**Volume per atom and density of crystals that contain antimony: calculated values**

For 6 crystals that contain antimony I computed the volume per atom and density with PBEsol in GPAW 26.7.0. The table gives the results. Only the mean atomic mass is not a calculated quantity here, since it follows from the formula.

| crystal | volume per atom (Å³) | density (g/cm³) | mean atomic mass (u) |
|---|---|---|---|
| AlGaIn2Sb3As (Amm2) | 30.0 | 5.3 | 95.82 |
| In4SbAs2P (Cm) | 28.8 | 5.5 | 95.23 |
| GaInSbAs (P2) | 28.3 | 5.6 | 95.31 |
| CoSbO4 (Imma) | 12.1 | 5.6 | 40.78 |
| ScGeSbTe4 (F222) | 29.4 | 6.0 | 107.11 |
| InCu2Sb (P4/mmm) | 17.8 | 8.5 | 90.92 |

Crystals with a higher mean atomic mass mostly have a larger volume per atom as well. Compared with In4SbAs2P, GaInSbAs has a higher mean atomic mass (95.31 u against 95.23 u) and still a volume per atom that is smaller (28.3 Å³ against 28.8 Å³). For the 3 crystals that contain arsenic, the volume per atom averages 29.0 Å³, while the others average 19.8 Å³. Of all entries, AlGaIn2Sb3As shows the largest volume per atom, at 30.0 Å³, while the smallest volume per atom belongs to CoSbO4, at 12.1 Å³.